# Table of linear thermal expansion coefficient at 300 K and maximum zone-centre phonon frequency without LO shift for crystals that contain phosphorus

The table lists the linear thermal expansion coefficient at 300 K and maximum zone-centre phonon frequency without LO shift of 9 crystals that contain phosphorus. All values were calculated with PET-OMAD-S in UPET 0.3.1.

| crystal | structure | linear thermal expansion at 300 K (×10⁻⁶/K) | max. phonon at Γ, no LO shift (cm⁻¹) |
|---|---|---|---|
| SrPd2P2 | I4/mmm | 14.67 | 377.92 |
| Ga4As3P | P-43m | 6.08 | 332.29 |
| KSnP | P6_3mc | 6.21 | 302.30 |
| Al3Sb2P | P3m1 | 2.87 | 407.24 |
| In4AsP3 | P-4m2 | 4.54 | 319.46 |
| Si2P2O | Cmc2_1 | -1.87 | 879.58 |
| Al6PN5 | P31m | 4.08 | 718.87 |
| Al6P5N | P31m | 3.54 | 593.08 |
| TaNbP2 | Pc | 6.37 | 397.48 |

SrPd2P2 has the largest linear thermal expansion coefficient at 300 K in the table, at 14.67 ×10⁻⁶/K. Si2P2O has the smallest, at -1.87 ×10⁻⁶/K. In most cases, the crystal with the higher maximum zone-centre phonon frequency without LO shift has the smaller linear thermal expansion coefficient at 300 K. TaNbP2 and In4AsP3 form an exception. TaNbP2 has the higher maximum zone-centre phonon frequency without LO shift of the two, with 397.48 cm⁻¹ against 319.46 cm⁻¹. Its linear thermal expansion coefficient at 300 K, however, is larger, with 6.37 ×10⁻⁶/K against 4.54 ×10⁻⁶/K. Likewise, SrPd2P2 has a higher maximum zone-centre phonon frequency without LO shift than KSnP, with 377.92 cm⁻¹ against 302.30 cm⁻¹. Despite this, the linear thermal expansion coefficient at 300 K of SrPd2P2 is larger than that of KSnP, with 14.67 ×10⁻⁶/K against 6.21 ×10⁻⁶/K.